For 11 zinc vacancies, the defect formation energy, outward shift of the neighbours and maximum shift of a host atom were calculated with r2SCAN using the unnamed code, and the results are given in the following table.

| crystal | crystal structure | defect | defect formation energy (eV) | mean outward shift of neighbours (Å) | max. shift of a host atom (Å) |
|---|---|---|---|---|---|
| ZnS | zinc blende | Zn vacancy, cell of 31 atoms | 4.62 | −0.04 | 0.053 |
| ZnCd2S3 | Imm2 | Zn vacancy, cell of 29 atoms | 4.74 | 0.01 | 0.097 |
| MgZnO2 | P3m1 | Zn vacancy (site 3 of 3), cell of 47 atoms | 5.41 | 0.11 | 0.135 |
| TiZnO3 | R-3 | Zn vacancy, cell of 39 atoms | 6.55 | 0.12 | 0.166 |
| Mg4Zn3O7 | C2/m | Zn vacancy (site 2 of 2), cell of 55 atoms | 4.67 | 0.14 | 0.168 |
| Zn2CdSe3 | P6_3mc | Zn vacancy (site 2 of 2), cell of 47 atoms | 3.65 | −0.04 | 0.171 |
| Mg3Zn2O5 | I4/mmm | Zn vacancy, cell of 49 atoms | 4.80 | 0.14 | 0.172 |
| ZnF2 | Pbcn | Zn vacancy, cell of 23 atoms | 0.83 | 0.18 | 0.211 |
| Zn3Cd2Te2S3 | R3m | Zn vacancy (site 2 of 3), cell of 29 atoms | 3.50 | 0.15 | 0.282 |
| ZnCd3HgSe5 | Cm | Zn vacancy, cell of 39 atoms | 3.58 | −0.09 | 0.373 |
| MgZn2As2P4 | P-42m | Zn vacancy, cell of 35 atoms | 0.50 | 0.40 | 1.669 |

The maximum shift of a host atom and the defect formation energy generally moved in opposite directions: a larger maximum shift of a host atom mostly went with a lower defect formation energy. This tendency did not hold for the Zn vacancy in TiZnO3 and the Zn vacancy in ZnS. Although the Zn vacancy in TiZnO3 had the larger maximum shift of a host atom (0.166 Å against 0.053 Å), its defect formation energy of 6.55 eV was higher than the 4.62 eV of the Zn vacancy in ZnS. A further exception was the Zn vacancy in Mg3Zn2O5: its maximum shift of a host atom of 0.172 Å was larger than that of the Zn vacancy in Mg4Zn3O7 (0.168 Å), yet its defect formation energy (4.80 eV) was higher than the 4.67 eV found for the Zn vacancy in Mg4Zn3O7. The defect formation energy ranged from 0.50 eV for the Zn vacancy in MgZn2As2P4 to 6.55 eV for the Zn vacancy in TiZnO3. Splitting the table gave a mean defect formation energy of 5.36 eV for the 4 crystals that contain oxygen and of 3.06 eV for the others. The defects considered here were neutral. Their energies were calculated for atoms exchanged with the pure elements.